## Point defects in crystals that contain phosphorus: calculated maximum shift of a host atom, defect formation energy and outward shift of the neighbours

For 10 point defects in crystals that contain phosphorus, the maximum shift of a host atom, defect formation energy and outward shift of the neighbours were calculated with SevenNet-l3i5 in SevenNet 0.13.0 and are given in the table.

| crystal | crystal structure | defect | max. shift of a host atom (Å) | defect formation energy (eV) | mean outward shift of neighbours (Å) |
|---|---|---|---|---|---|
| Al5As3P2 | Cm | As vacancy (site 1 of 3), cell of 29 atoms | 0.410 | 3.692 | −0.340 |
| In6SbP5 | Cm | P-on-In antisite (site 5 of 6), cell of 36 atoms | 0.263 | 1.748 | −0.197 |
| Na3Sc3Ag6As4P2 | P321 | As vacancy (next to 6 Ag and 3 Na), cell of 35 atoms | 0.209 | 1.275 | −0.088 |
| KCrP2S7 | C2 | P-on-S antisite (site 3 of 4), cell of 33 atoms | 0.295 | 1.317 | −0.036 |
| AlGa2PN2 | Cm | N vacancy (site 4 of 4), cell of 23 atoms | 0.368 | 2.038 | −0.026 |
| AlP | wurtzite | P-on-Al antisite, cell of 36 atoms | 0.045 | 0.522 | −0.025 |
| Al3In5Sb6P2 | Pm | In-on-Sb antisite (site 4 of 6), cell of 32 atoms | 0.092 | 0.940 | 0.017 |
| AlIn2P3 | P3m1 | P-on-Al antisite, cell of 24 atoms | 0.106 | 2.229 | 0.022 |
| AlGaAsP | Pmm2 | As-on-Al antisite (site 3 of 3), cell of 24 atoms | 0.100 | 1.803 | 0.070 |
| MnFeP2 | Pmn2_1 | P-on-Mn antisite, cell of 32 atoms | 0.265 | 1.995 | 0.106 |

In general, the maximum shift of a host atom is larger where the defect formation energy is higher. The P-on-Al antisite in AlIn2P3 has a higher defect formation energy than the P-on-S antisite in KCrP2S7, 2.229 eV against 1.317 eV. Its maximum shift of a host atom is nevertheless smaller, 0.106 Å against 0.295 Å. The highest defect formation energy in the table belongs to the As vacancy in Al5As3P2, at 3.692 eV, and the lowest to the P-on-Al antisite in AlP, at 0.522 eV. The defects are neutral. For their energies, atoms are taken from or given to the pure elements.